For 12 crystals of four elements, band gaps were calculated with LAK in VASP 6.6.1 and are given in the table. The crystal structures had been relaxed with PBEsol beforehand. The mean atomic mass was not calculated but followed from the formula.

```
crystal             mean atomic mass (u)  band gap (eV)
AlGa2In3As6 (P1)                    80.0          1.161
Ti2NbMoS8 (C2/m)                    45.1          0.000
Al4Ga2Sb5N (P3m1)                   72.5          0.000
GePb4TeSe4 (R3m)                   134.5          0.824
VPb2BiO6 (Pmm2)                     77.0          1.075
K8SnPbI12 (P2/m)                    98.2          3.005
NbRuW2O8 (Cmmm)                     57.5          0.000
Li2TaSbO6 (R-3)                     41.3          3.909
Ir3Mo3SiGe2 (P-6)                  115.3          0.000
Sr2ZrHfO6 (P4/mcc)                  54.1          4.628
Ge2SnTe2Se (Cm)                     99.7          0.331
Ga3InSb2P2 (R3m)                    78.7          0.000
```

The data gave no sign of a clear link between band gap and mean atomic mass. Averaged over the 4 crystals that contain oxygen, the band gap was 2.403 eV. For the rest it was 0.665 eV.